**Results for films with (110) faces: electron affinity and band gap**

This entry gives the calculated electron affinity and band gap for 6 films with (110) faces, obtained with PBE+D3 in GPAW. The crystal structures come from an earlier relaxation with a different method, LDA.

| crystal | crystal structure | film | electron affinity (eV) | band gap (eV) |
|---|---|---|---|---|
| LiSi2N3(110) | Cmc2_1 | 4.6 Å | 1.93 | 3.299 |
| InP(110) | zinc blende | 8.2 Å | 3.80 | 1.349 |
| InAs(110) | zinc blende | 8.5 Å | 3.95 | 0.919 |
| B5P3N2(110) | – | 8 Å, N at the surface | 4.53 | 0.482 |
| B5As2P3(110) | – | 8 Å, As at the surface | 4.81 | 0.369 |
| BP(110) | – | 8 Å, P at the surface | 5.18 | 0.457 |

As a rule, the electron affinity is smaller where the band gap is larger, with some exceptions. Against the trend, the electron affinity of BP(110) is larger than that of B5As2P3(110), 5.18 eV against 4.81 eV, although its band gap is larger, 0.457 eV against 0.369 eV. The mean band gap is 0.436 eV for the 3 crystals that contain boron and 1.856 eV for all other entries. The table places LiSi2N3(110) at the top in band gap with 3.299 eV and B5As2P3(110) at the bottom with 0.369 eV.